Here we turn to 9 crystals of space group P3m1. Their elastic constant C33 and basal-plane lattice thermal conductivity at 300 K, as listed in the table, come from calculations with r2SCAN performed in VASP 6.6.1.

| crystal | C33 (GPa) | basal-plane lattice thermal conductivity at 300 K (W/(m K)) |
|---|---|---|
| Al2GaSbAs2 | 136.8 | 32 |
| AlIn2As3 | 124.3 | 21 |
| Si5Ge | 201.4 | 83 |
| AlGa2SbAs2 | 137.2 | 27 |
| Si5Sn | 181.9 | 59 |
| GaB2SbAs2 | 236.2 | 58 |
| Mg2SeS | 83.6 | 22 |
| AlIn2Sb3 | 92.8 | 15 |
| In2AsP | 125.1 | 39 |

The highest basal-plane lattice thermal conductivity at 300 K in the table, 83 W/(m K), belongs to Si5Ge, whereas AlIn2Sb3 has the lowest, 15 W/(m K). Broadly speaking, elastic constant C33 and basal-plane lattice thermal conductivity at 300 K move together: the crystals whose elastic constant C33 is higher mostly show a higher basal-plane lattice thermal conductivity at 300 K.

Counter to this trend, the elastic constant C33 of AlGa2SbAs2 (137.2 GPa) is higher than that of In2AsP (125.1 GPa), and yet the basal-plane lattice thermal conductivity at 300 K of AlGa2SbAs2 (27 W/(m K)) is lower than that of In2AsP (39 W/(m K)). Splitting the table, one finds a mean basal-plane lattice thermal conductivity at 300 K of 24 W/(m K) among the 4 crystals that contain aluminium and of 52 W/(m K) among the others.